### Calculated elastic constant C11 and Poisson's ratio of crystals with the Heusler structure that contain cobalt

The table below lists the elastic constant C11 and Poisson's ratio of 9 crystals with the Heusler structure that contain cobalt. All values were calculated with PET-OMat-S in UPET.

| crystal | C11 (GPa) | Poisson's ratio |
|---|---|---|
| Cr2GaCo | 176.3 | 0.3538 |
| FeCo2Sn | 181.4 | 0.3661 |
| TiCo2Hg | 187.0 | 0.3788 |
| FeCo2Ge | 208.8 | 0.3333 |
| FeCo2Si | 221.0 | 0.3409 |
| TiMnCo2 | 234.9 | 0.2567 |
| CrGaCo2 | 255.8 | 0.3216 |
| Al2CoRu | 307.7 | 0.2563 |
| TiBeCo2 | 320.9 | 0.2674 |

In most cases, a higher elastic constant C11 goes together with a lower Poisson's ratio. A comparison of TiCo2Hg with Cr2GaCo runs against this tendency: TiCo2Hg has a higher elastic constant C11 (187.0 GPa against 176.3 GPa), and yet its Poisson's ratio, 0.3788, is higher than the 0.3538 of Cr2GaCo.